Lattice parameter a and Fermi velocity for a set of crystals of space group P4/mmm

Below are the lattice parameter a and Fermi velocity for 11 crystals of space group P4/mmm, calculated with revPBE as implemented in VASP. Unlike the other columns, the mean atomic mass is simply worked out from the formula.

| crystal | a (Å) | mean Fermi velocity (×10⁵ m/s) | mean atomic mass (u) |
|---|---|---|---|
| ZrNbN2 | 3.1987 | 8.3 | 53.0 |
| NbIr | 2.8886 | 6.0 | 142.6 |
| NbRh | 2.8819 | 5.8 | 97.9 |
| GaAuRe2 | 3.0473 | 4.4 | 159.8 |
| NbRu | 3.0807 | 4.4 | 97.0 |
| VIr | 2.7641 | 4.3 | 121.6 |
| GaAuMo2 | 2.7652 | 3.9 | 114.6 |
| GaAuRu2 | 3.0492 | 3.1 | 117.2 |
| TaCo2Ir | 3.7746 | 3.0 | 122.8 |
| TaCo2Rh | 3.7643 | 2.9 | 100.4 |
| GaFe2Au | 2.7715 | 2.8 | 94.6 |

TaCo2Ir has the largest lattice parameter a in the table at 3.7746 Å, while VIr has the smallest at 2.7641 Å. The mean atomic mass does not follow the lattice parameter a in any clear way in this set. For NbIr and NbRh the lattice parameter a is practically the same (2.8886 Å and 2.8819 Å), whereas the mean atomic mass comes out at 142.6 u and 97.9 u respectively.